For 19 crystals of space group Cmc2_1, I ran PET-MAD-S 1.6 calculations in UPET 0.3.1 and collected the mean nearest-neighbour distance, density and formation energy in the table below.

| crystal | mean nearest-neighbour distance (Å) | density (g/cm³) | formation energy (eV/atom) |
|---|---|---|---|
| Sr2MgSb2 | 3.06 | 4.3 | −1.14 |
| Ba2CdAs2 | 2.96 | 5.4 | −1.18 |
| PdBi | 2.89 | 12.2 | −0.26 |
| HfGeTe4 | 2.74 | 6.8 | −0.54 |
| PdPt2Te3 | 2.72 | 11.0 | −0.26 |
| HfSiTe4 | 2.69 | 6.6 | −0.50 |
| Na2Se3 | 2.66 | 3.8 | −0.79 |
| In3As2P | 2.59 | 5.3 | −0.37 |
| Al3SbAs2 | 2.50 | 3.9 | −0.47 |
| Mg3Se2S | 2.50 | 2.9 | −1.54 |
| CsLaCdN2 | 2.45 | 6.4 | −0.43 |
| Al3As2P | 2.40 | 3.3 | −0.65 |
| Ga3As2P | 2.39 | 4.9 | −0.45 |
| PdPt2S3 | 2.32 | 9.3 | −0.28 |
| ZrMo2N3 | 2.17 | 8.3 | −0.89 |
| Ga2BP3 | 2.11 | 4.0 | −0.41 |
| ZnPbF4 | 2.08 | 6.9 | −2.61 |
| BaMgF4 | 2.07 | 4.6 | −4.05 |
| CsAlH4 | 1.87 | 2.8 | −0.21 |

The mean nearest-neighbour distance does not follow the density in any clear way across these crystals. For Al3As2P 2.40 Å, Ga3As2P 2.39 Å, In3As2P 2.59 Å, where only one element moves down the group, the mean nearest-neighbour distance goes up at some steps and down at others.